**Densities of states near the Fermi level of crystals of space group Pmn2_1 that contain silicon**

Listed are 8 crystals of space group Pmn2_1 that contain silicon with their densities of states near the Fermi level, as calculated with LAK in VASP. The underlying structures come from a prior relaxation with r2SCAN. Unlike the other columns, the mean atomic mass comes from the formula alone.

| crystal | DOS within 0.2 eV of the Fermi level (states/eV per atom) | mean atomic mass (u) |
|---|---|---|
| PtIrSiGe | 0.13 | 122 |
| NiIrSi2 | 0.15 | 77 |
| CoPtSiGe | 0.16 | 89 |
| PdPtSi2 | 0.22 | 89 |
| NiPtSi2 | 0.27 | 77 |
| NiPtSiGe | 0.27 | 89 |
| NiPdSi2 | 0.29 | 55 |
| CoNiSi2 | 0.30 | 43 |

- The density of states near the Fermi level is highest for CoNiSi2, at 0.30 states/eV per atom, and lowest for PtIrSiGe, at 0.13 states/eV per atom.
- The density of states near the Fermi level and the mean atomic mass largely run against each other: a higher density of states near the Fermi level usually comes with a lower mean atomic mass.
- NiPtSiGe departs from this. Its density of states near the Fermi level is higher than that of NiIrSi2 (0.27 states/eV per atom against 0.15 states/eV per atom), yet its mean atomic mass is higher (89 u against 77 u).
- The mean density of states near the Fermi level is 0.26 states/eV per atom for the 5 crystals that contain nickel and 0.17 states/eV per atom for the remainder.